This entry collects 9 films with (100) faces. For each one, the work function, surface energy and mean nearest-neighbour distance were calculated with PBE, and the runs were done in VASP 6.6.1.

| crystal | crystal structure | film | work function (eV) | surface energy (J/m²) | mean nearest-neighbour distance (Å) |
|---|---|---|---|---|---|
| LiCu3(100) | I4/mmm | 3.6 Å | 3.6 | 1.03 | 2.45 |
| BaPd2As2(100) | I4/mmm | 9.0 Å | 3.7 | 0.61 | 2.66 |
| TiPtSi2(100) | Pmn2_1 | 7.1 Å | 3.8 | 1.28 | 2.43 |
| VWC(100) | Pmn2_1 | 4.4 Å | 4.2 | 3.41 | 1.99 |
| Cu2AgSn(100) | Ama2 | 4.4 Å | 4.3 | 0.74 | 2.65 |
| HfIrSi2(100) | Pmn2_1 | 4.0 Å | 4.5 | 1.51 | 2.49 |
| GaRu2P(100) | P2_1 | 4.8 Å | 4.6 | 1.33 | 2.36 |
| Ag2PdO2(100) | Immm | 9.2 Å | 4.8 | 1.09 | 2.14 |
| Sc3In2N5(100) | C2/m | 18.7 Å | 5.0 | 2.14 | 2.21 |

Looking down the table, you will see that a lower surface energy mostly comes with a larger mean nearest-neighbour distance, although not in every case. Compare HfIrSi2(100) with Ag2PdO2(100). The mean nearest-neighbour distance is 2.49 Å for HfIrSi2(100) and 2.14 Å for Ag2PdO2(100), so HfIrSi2(100) has the larger mean nearest-neighbour distance. Even so, its surface energy is higher: 1.51 J/m² against 1.09 J/m². The mean nearest-neighbour distance spans a range from 1.99 Å for VWC(100) up to 2.66 Å for BaPd2As2(100), which mark the smallest and largest values in the set.